VASP calculations at the r2SCAN level were carried out for 11 films that contain nickel, and the resulting density of states near the Fermi level, work function and surface energy are tabulated below.

```
crystal,crystal structure,film,DOS within 0.2 eV of the Fermi level (states/eV per atom),work function (eV),surface energy (J/m²)
NiPtSi2(100),Pmn2_1,7.0 Å,0.401,4.9,1.736
Al2CoNi(100),P2_1,13.7 Å,0.600,4.6,2.004
Ni3Sn4(110),C2/m,11.4 Å,0.581,4.5,1.172
AlNi(100),C2/m,5.3 Å,0.667,4.5,2.124
NiCu5(100),C2/m,15.0 Å,0.435,4.4,1.823
FeCo8Ni3(10-10),P-31m,7.4 Å,0.906,4.4,2.568
TiAl2CoNi2(010),Amm2,4.0 Å,0.689,4.4,1.832
NbAlNi2(110),Heusler,6.3 Å,0.877,4.3,2.129
NiPdSiGe(010),Pmc2_1,11.8 Å,0.462,4.3,1.720
Li2InNi(110),F-43m,6.5 Å,0.540,3.7,0.972
Nb2Ni(100),I4/mcm,9.2 Å,1.150,3.6,2.635
```

The density of states near the Fermi level is mostly higher where the surface energy is higher. This tendency is not followed by NiPtSi2(100) and Li2InNi(110). Although NiPtSi2(100) has the higher surface energy (1.736 J/m² against 0.972 J/m²), its density of states near the Fermi level is lower (0.401 states/eV per atom against 0.540 states/eV per atom). Among the crystals listed, Nb2Ni(100) has the highest density of states near the Fermi level, at 1.150 states/eV per atom, and NiPtSi2(100) the lowest, at 0.401 states/eV per atom.